# Volume per atom and density of crystals of space group P4/mmm

Here we look at 9 crystals of space group P4/mmm. Their volume per atom and density, given in the table, come from calculations with PBE carried out in VASP 6.6.1. The mean atomic mass is fixed by the formula, so it is not among the calculated results.

| crystal | volume per atom (Å³) | mean atomic mass (u) | density (g/cm³) |
|---|---|---|---|
| BaBr | 33.9 | 108.6 | 5.32 |
| CaI3 | 53.4 | 105.2 | 3.27 |
| GeI | 26.9 | 99.8 | 6.15 |
| BaSi4 | 27.1 | 49.9 | 3.06 |
| Sc2Al3As3 | 19.3 | 49.5 | 4.26 |
| Zn2N | 12.9 | 48.3 | 6.23 |
| Ti2Cl | 16.7 | 43.7 | 4.35 |
| FeSi2 | 12.5 | 37.3 | 4.95 |
| Si3P | 14.7 | 28.8 | 3.26 |

The volume per atom is largest for CaI3, at 53.4 Å³, and smallest for FeSi2, at 12.5 Å³. The volume per atom and the mean atomic mass tend to rise together: where the volume per atom is larger, the mean atomic mass is usually higher too. CaI3 and BaBr go against this tendency. CaI3 has the larger volume per atom (53.4 Å³ against 33.9 Å³), yet its mean atomic mass is lower: 105.2 u against 108.6 u. Although the volume per atom of GeI (26.9 Å³) is close to that of BaSi4 (27.1 Å³), the two crystals differ clearly in mean atomic mass, with 99.8 u and 49.9 u.